For 9 films with (110) faces that contain platinum, this entry gives surface energy and mean nearest-neighbour distance as obtained from SevenNet-l3i5 calculations in SevenNet.

| crystal | crystal structure | film | surface energy (J/m²) | mean nearest-neighbour distance (Å) |
|---|---|---|---|---|
| NiPtSi2(110) | P4mm | 6.9 Å | 0.8 | 2.32 |
| NiPtSi(110) | half-Heusler | 3.9 Å | 1.4 | 2.33 |
| Cu3Pt(110) | Pmmm | 8.7 Å | 1.4 | 2.57 |
| Pd3Pt2(110) | Immm | 9.1 Å | 1.1 | 2.73 |
| NiPt(110) | P4/mmm | 9.6 Å | 2.0 | 2.62 |
| DyPtBi(110) | half-Heusler | 4.7 Å | 0.8 | 2.80 |
| PtSn4(110) | Ccce | 5.6 Å | 0.4 | 2.74 |
| PtGe2(110) | Pnnm | 12.7 Å | 0.7 | 2.52 |
| AlPt(110) | P4/mmm | 9.1 Å | 1.0 | 2.61 |

No clear relation between surface energy and mean nearest-neighbour distance appears in this table. Of the crystals listed, DyPtBi(110) has the largest mean nearest-neighbour distance, 2.80 Å, and NiPtSi2(110) the smallest, 2.32 Å.